Formation energy and volume per atom of crystals that contain carbon

Table 1 gives calculated values of formation energy and volume per atom for 13 crystals that contain carbon. The calculations used LDA and were run in VASP. Whether every crystal listed here can be synthesised is not settled by such calculations. Some are known only from theory.

```
crystal     structure  formation energy (eV/atom)  volume per atom (Å³)
SnGeSiC          P3m1                       0.443                 17.39
Si3Sn4C          Pmm2                       0.441                 23.56
TaAl5Si2C4      P-3m1                      -0.023                 11.85
TiSiC2            R3m                      -0.071                 11.39
WMoC            I-4m2                      -0.094                 12.00
ZrNb2C       P6_3/mmc                      -0.280                 15.80
Hf3Mo3C2N4       P3m1                      -0.956                 10.78
TaNbCN            R3m                      -1.050                 10.68
Ti4CN           I-4m2                      -1.135                 12.42
HfMoCO           P3m1                      -1.213                 10.94
Nb5CN4           R-3m                      -1.275                 10.46
Ti2Nb2CN3      I4/mmm                      -1.582                  9.92
AlCuC2O6          R-3                      -1.893                  8.60
```

At 23.56 Å³, the volume per atom of Si3Sn4C is the largest in the set. At 8.60 Å³, that of AlCuC2O6 is the smallest. In most cases, a larger volume per atom goes with a higher formation energy. ZrNb2C runs against this tendency when compared with TaAl5Si2C4. Its volume per atom is larger, with 15.80 Å³ as opposed to 11.85 Å³. Its formation energy, however, is lower, with -0.280 eV/atom as opposed to -0.023 eV/atom. Crystals that contain silicon number 4 in this table. Their mean volume per atom is 16.05 Å³, compared with 11.29 Å³ for the others.